### Maximum atomic spin moment and outward shift of the neighbours across point defects in crystals that contain niobium

Below are the maximum atomic spin moment and outward shift of the neighbours of 12 point defects in crystals that contain niobium. None of these numbers are measured. They come from PBEsol calculations done in VASP.

```
crystal    crystal structure                                                               defect  max. spin moment of an atom (μB)  mean outward shift of neighbours (Å)
NbV2WO8                 Cmm2                            V vacancy (site 1 of 2), cell of 23 atoms                              1.45                                  0.12
Lu2TaNbO8                 P2                    Nb-on-Lu antisite (site 2 of 2), cell of 24 atoms                              1.05                                 -0.07
LiNbZnO4              P4_122                                  Li-on-Nb antisite, cell of 28 atoms                              0.86                                  0.02
LuNbO4                  P2/c                                         Nb vacancy, cell of 23 atoms                              0.85                                  0.21
LaYNb2O8                  C2                           Nb vacancy (site 2 of 2), cell of 23 atoms                              0.85                                  0.32
NbInO4                  P2/c                                         In vacancy, cell of 23 atoms                              0.79                                  0.14
Li2TaNbO6                R-3                                         Nb vacancy, cell of 39 atoms                              0.54                                  0.06
Na2TaNbO6                R-3                                         Nb vacancy, cell of 39 atoms                              0.53                                 -0.03
KNbO3                   Amm2  Nb vacancy, −1% biaxial strain in the (100) plane, cell of 29 atoms                              0.30                                 -0.24
ScNbSi2O8              I-4m2                    Nb-on-Si antisite (site 2 of 2), cell of 36 atoms                              0.24                                  0.17
LiNbO3                   R-3                                         Li vacancy, cell of 39 atoms                              0.06                                  0.09
NbVC2                  P-6m2                                         Nb vacancy, cell of 35 atoms                              0.01                                  0.13
```

Of all the entries, the V vacancy in NbV2WO8 comes out with the largest maximum atomic spin moment (1.45 μB) and the Nb vacancy in NbVC2 with the smallest (0.01 μB). For these crystals, knowing the outward shift of the neighbours does not help much in guessing the maximum atomic spin moment.